For 9 crystals of space group P-4m2, the lattice parameter a and formation energy given here were computed at the PBE+D3 level using SIESTA 5.4.2. Of the quantities listed, the mean atomic mass is the one determined by the formula and not by the calculations.

| crystal | a (Å) | mean atomic mass (u) | formation energy (eV/atom) |
|---|---|---|---|
| ZnCdSe2 | 4.14 | 84 | -0.589 |
| MgHgI4 | 4.37 | 122 | -0.980 |
| MgHgBr4 | 4.08 | 91 | -1.173 |
| MgHgS2 | 4.16 | 72 | -0.950 |
| MgZn2CdTe4 | 4.43 | 97 | -0.425 |
| MgZn2PbTe4 | 4.48 | 109 | -0.366 |
| MgHgCl4 | 4.13 | 61 | -1.322 |
| In2AsP | 4.28 | 84 | -0.253 |
| MgZn2HgTe4 | 4.43 | 108 | -0.392 |

The lattice parameter a is largest for MgZn2PbTe4 and smallest for MgHgBr4, with values of 4.48 Å and 4.08 Å respectively. A higher formation energy usually goes with a larger lattice parameter a in this table.

In2AsP and MgZn2CdTe4 run counter to this tendency. In2AsP has the higher formation energy of the two, -0.253 eV/atom against -0.425 eV/atom, but a smaller lattice parameter a, 4.28 Å against 4.43 Å. A second departure is seen for ZnCdSe2 relative to MgHgI4: the formation energy of ZnCdSe2 is higher, -0.589 eV/atom versus -0.980 eV/atom, whereas its lattice parameter a is smaller, 4.14 Å versus 4.37 Å. For the 3 entries that contain tellurium, the lattice parameter a averages 4.45 Å. The corresponding mean for the other entries is 4.19 Å.